The table below gives the maximum atomic spin moment, degree of spin polarisation near the Fermi level and density of states near the Fermi level of 8 crystals that contain selenium, calculated with PBE in FLEUR MaX-R8.1. The structures used had previously been relaxed with PBE+D3(BJ).

```
crystal   structure  max. spin moment of an atom (μB)  degree of spin polarisation (%)  DOS within 0.2 eV of the Fermi level (states/eV per atom)
ReMoSeS3       P3m1                             0.086                                2                                                      0.597
ReTeSe        P-6m2                             0.229                                7                                                      0.927
V2Se3S         P3m1                             0.782                               27                                                      0.416
VTeSe           R3m                             0.690                               29                                                      0.483
VMoSe3S        P3m1                             0.677                               42                                                      0.328
VSnSe2S2       C2/m                             0.862                               48                                                      0.556
VPtSe4         P2/m                             1.283                               60                                                      0.497
VSnSeS3        P3m1                             1.161                               75                                                      0.395
```

Of the crystals listed, VSnSeS3 has the highest degree of spin polarisation near the Fermi level (75 %) and ReMoSeS3 the lowest degree of spin polarisation near the Fermi level (2 %). The degrees of spin polarisation near the Fermi level and maximum atomic spin moments broadly rise together: crystals with a higher degree of spin polarisation near the Fermi level mostly show a larger maximum atomic spin moment. One departure from the tendency involves VMoSe3S and V2Se3S. Although VMoSe3S has the higher degree of spin polarisation near the Fermi level of the two, at 42 % against 27 %, its maximum atomic spin moment of 0.677 μB is smaller than the 0.782 μB of V2Se3S.